# Crystals that contain bismuth: mean nearest-neighbour distance and maximum zone-centre phonon frequency without LO shift

Calculations with PET-MAD-S 1.6 in UPET gave the mean nearest-neighbour distance and maximum zone-centre phonon frequency without LO shift of 9 crystals that contain bismuth, which are collected in this table.

```
crystal      structure  mean nearest-neighbour distance (Å)  max. phonon at Γ, no LO shift (cm⁻¹)
La4BiSb           I4mm                                 3.32                                 117.2
GeSnBi2Te5          Cm                                 2.94                                 140.3
In3Ag3BiSb          Pm                                 2.84                                 165.5
Zn6Bi3As          R-3m                                 2.62                                 180.1
SrPd2BiAs         I4mm                                 2.74                                 183.7
CsRbTlBiCl6      F-43m                                 2.99                                 272.8
CaZn2BiP          Pmmm                                 2.63                                 291.2
AgBiF4            Cmmm                                 2.29                                 433.4
Be3TlBi2P        P-6m2                                 2.45                                 613.1
```

The calculated mean nearest-neighbour distance was largest for La4BiSb (3.32 Å) and smallest for AgBiF4 (2.29 Å). Crystals with a larger mean nearest-neighbour distance mostly had a lower maximum zone-centre phonon frequency without LO shift. CsRbTlBiCl6 and In3Ag3BiSb went against this. With a mean nearest-neighbour distance of 2.99 Å, CsRbTlBiCl6 exceeded In3Ag3BiSb, at 2.84 Å, yet the maximum zone-centre phonon frequency without LO shift of CsRbTlBiCl6 was 272.8 cm⁻¹ and thus higher than the 165.5 cm⁻¹ of In3Ag3BiSb.